Calculated shortest interatomic distance and width of the top valence band of crystals that contain oxygen

Calculations with PBEsol in the unnamed plane-wave code give the shortest interatomic distance and width of the top valence band of the 13 crystals that contain oxygen shown in the table.

```
crystal    structure  shortest distance (Å)  top valence band width (eV)
NaOH          P2_1/m                   0.97                          1.0
Ga2O3       corundum                   1.93                          0.5
MgSnO3           R-3                   2.04                          0.3
ZrO2          Pca2_1                   2.04                          0.8
TiO2            C2/m                   1.76                          0.5
SiO2        P4_12_12                   1.62                          0.6
Sr2CrOsO6        R-3                   1.93                          1.9
ZrSeO         P4/nmm                   2.19                          2.7
V2O5            Pmmn                   1.58                          0.7
NaAuO2          C2/m                   2.01                          0.9
Li2O2       P6_3/mmc                   1.52                          1.3
ZnO         wurtzite                   1.97                          1.8
MnO2           Fd-3m                   1.90                          1.5
```

Here width of the top valence band gives no clear indication of shortest interatomic distance. Among these crystals the shortest interatomic distance is largest for ZrSeO (2.19 Å) and smallest for NaOH (0.97 Å).